For 18 crystals that contain aluminium, the volume per atom, effective electron mass and minimum direct gap were calculated with PBEsol using VASP, and the results are gathered in the following table.

```
crystal,structure,volume per atom (Å³),electron mass (mₑ),minimum direct gap (eV)
AlF3,R-3c,11.0,0.543,7.783
Al2Ga6AsP7,P3m1,20.5,0.288,1.223
ZnAlSbTe,R3m,28.7,0.105,1.073
Al4As3N,I-42m,18.9,0.167,0.688
Al2GaIn3P6,P3m1,22.8,0.130,0.802
MgSc2Al2CdO8,Pm,11.3,0.455,3.108
ScAlIn2N4,P2/m,11.2,0.160,1.434
TaAlPt,half-Heusler,18.1,0.137,0.554
ScAlGaN3,Imm2,9.7,0.479,1.995
AlCdSbSe,R3m,28.6,0.073,0.384
Al7AsP6,R3m,20.8,0.318,2.145
ZrAl2PbO6,Imm2,10.5,1.054,3.099
AlGaCdSe4,I-4,25.3,0.152,1.776
AlAs,zinc blende,22.9,0.318,1.895
Al2InN3,Cc,11.9,0.234,2.029
LaAl2BiO6,Fm-3m,10.7,0.244,2.159
Al4As3P,R3m,22.3,0.316,1.997
Ba3ZrAl2O8,Cm,13.2,0.566,2.987
```

In most cases, a crystal whose effective electron mass is larger than that of another also has the larger minimum direct gap of the two, though some pairs depart from this pattern. The comparison between ScAlGaN3 and LaAl2BiO6 does not fit this picture. The effective electron mass of ScAlGaN3 is 0.479 mₑ, larger than the 0.244 mₑ of LaAl2BiO6, but the minimum direct gap of ScAlGaN3 is smaller, at 1.995 eV compared with 2.159 eV. Likewise, AlAs has a larger effective electron mass than Al2InN3, with 0.318 mₑ as opposed to 0.234 mₑ, but its minimum direct gap is smaller: 1.895 eV for AlAs and 2.029 eV for Al2InN3. Of all the crystals listed, AlF3 shows the largest minimum direct gap (7.783 eV), while the smallest minimum direct gap belongs to AlCdSbSe (0.384 eV).